**Calculated ionisation energy and minimum direct gap for films that contain germanium**

We look at 9 films that contain germanium in this table. The ionisation energy and minimum direct gap were calculated with r2SCAN, using VASP 6.6.1. The crystal structures were relaxed beforehand with a different method, LDA.

| crystal | crystal structure | film | ionisation energy (eV) | minimum direct gap (eV) |
|---|---|---|---|---|
| GeSn(10-10) | wurtzite | 3.7 Å, H-capped | 4.95 | 1.597 |
| Ge2Sb2Se5(010) | Cm | 11.2 Å | 4.53 | 0.710 |
| Sc2GeTe3Se(010) | Imm2 | 5.7 Å | 4.55 | 1.047 |
| GeO2(0001) | P3_121 | 9.4 Å | 8.49 | 3.564 |
| GeS2(10-10) | P3_221 | 11.5 Å | 6.43 | 2.334 |
| Si3Ge(100) | C2/m | 18.9 Å, H-capped | 4.76 | 1.049 |
| SiGeO4(100) | P-42_1m | 8.5 Å | 8.87 | 3.831 |
| Si2GeN4(010) | P2_1/m | 7.4 Å | 6.02 | 1.293 |
| GeSnS2(010) | Cm | 7.7 Å | 4.75 | 0.991 |

Of all crystals here, SiGeO4(100) has the highest ionisation energy: 8.87 eV. Ge2Sb2Se5(010) has the lowest ionisation energy: 4.53 eV. Crystals with a larger minimum direct gap tend to have a higher ionisation energy as well. Take GeSn(10-10) and Si2GeN4(010). The minimum direct gap of GeSn(10-10) is larger, 1.597 eV against 1.293 eV. But its ionisation energy is lower, 4.95 eV against 6.02 eV.